### The effective hole mass and minimum direct gap of crystals that contain indium

Calculations with PBE in CP2K provide the effective hole mass and minimum direct gap of 8 crystals that contain indium, which are set out in the table below. The calculations start from crystal structures that had already been relaxed with PBEsol.

```
crystal             hole mass (mₑ)  minimum direct gap (eV)
Al2In3SbP4 (Cm)               0.32                      0.4
AlGaInN3 (Imm2)               0.37                      1.2
NbInPb2O6 (P4/mmm)            0.68                      1.6
Al3InP4 (P-43m)               0.35                      1.8
Ba2TaInO6 (P4/mmm)            0.62                      2.1
CsInS3 (P2_1/c)               1.86                      2.1
Sc2AlInN4 (R-3m)              0.65                      2.1
ScInSi2O7 (C2)                2.35                      3.6
```

On the whole, crystals with a larger effective hole mass also tend to have a larger minimum direct gap, although the tendency is not without exceptions. The comparison between NbInPb2O6 and Ba2TaInO6 does not fit this picture. The effective hole mass of NbInPb2O6 is 0.68 mₑ, larger than the 0.62 mₑ of Ba2TaInO6, but the minimum direct gap of NbInPb2O6 is smaller, at 1.6 eV compared with 2.1 eV.

Averaging the minimum direct gap separately gives 1.4 eV for the 4 crystals that contain aluminium and 2.4 eV for the rest of the table. The largest minimum direct gap in the table is found for ScInSi2O7, namely 3.6 eV, and the smallest for Al2In3SbP4, namely 0.4 eV. The calculations do not indicate whether every crystal listed here can be made, and some of them are so far known only on paper.